# Computed electron affinity and ionisation energy for a set of films that contain tin

For 12 films that contain tin I computed the electron affinity and ionisation energy with PBE in GPAW 26.7.0. The table gives the results. All structures come from an earlier relaxation with PBEsol.

\begin{tabular}{lrrrr}
\hline
crystal & crystal structure & film & electron affinity (eV) & ionisation energy (eV) \\
\hline
SnPb3Te2Se2(100) & C2/m & 7.2 Å & 3.9 & 3.956 \\
OsSnS(100) & Pmn2\_1 & 7.6 Å & 4.3 & 4.298 \\
Ge3Sn2Te3Se2(010) & Cm & 8.3 Å & 3.8 & 4.396 \\
MgSnO2(010) & P2\_1/m & 7.0 Å & 2.9 & 4.582 \\
SiGeSn(100) & Imm2 & 6.2 Å, H-capped & 3.4 & 4.622 \\
Si3SnC4(11-20) & P3m1 & 8.0 Å & 4.4 & 4.845 \\
SnC(110) & zinc blende & 3.6 Å, H-capped & 1.7 & 4.913 \\
ZnSnP2(110) & I-42d & 8.0 Å & 4.4 & 5.129 \\
SnF2(001) & P4\_12\_12 & 6.1 Å & 2.5 & 5.322 \\
TiSnS4(110) & Imma & 7.5 Å & 5.4 & 6.034 \\
TiSnO4(010) & Cmmm & 10.0 Å & 5.5 & 7.136 \\
CsRbSnF6(11-20) & P3m1 & 12.4 Å & 2.8 & 8.001 \\
\hline
\end{tabular}

Knowing the electron affinity of a crystal here says little about its ionisation energy. At the top of the range in electron affinity is TiSnO4(010) with 5.5 eV, at the bottom SnC(110) with 1.7 eV.